Refractive index and band gap for crystals of space group P2_1/c that contain oxygen

The refractive index and band gap of 7 crystals of space group P2_1/c that contain oxygen were calculated with r2SCAN in the unnamed code and are listed below.

```json
[
  {"crystal": "NbSbO4", "long-wavelength refractive index": 2.29, "band gap (eV)": 2.565},
  {"crystal": "ZrSiO4", "long-wavelength refractive index": 2.08, "band gap (eV)": 3.106},
  {"crystal": "ZrO2", "long-wavelength refractive index": 2.20, "band gap (eV)": 4.155},
  {"crystal": "HfO2", "long-wavelength refractive index": 2.13, "band gap (eV)": 4.593},
  {"crystal": "MgSc2GeO6", "long-wavelength refractive index": 2.06, "band gap (eV)": 5.018},
  {"crystal": "SiO2", "long-wavelength refractive index": 1.54, "band gap (eV)": 6.444},
  {"crystal": "CO2", "long-wavelength refractive index": 1.81, "band gap (eV)": 7.080}
]
```

Band gap: maximum 7.080 eV (CO2), minimum 2.565 eV (NbSbO4). Refractive index and band gap mostly run opposite: a higher refractive index usually means a smaller band gap. Counterexample: ZrO2 and ZrSiO4. Refractive index: 2.20 and 2.08. Band gap: 4.155 eV and 3.106 eV. So ZrO2 has the higher refractive index and yet the larger band gap. The refractive index of ZrSiO4, 2.08, is close to that of MgSc2GeO6, 2.06. Their band gaps, 3.106 eV and 5.018 eV, are not.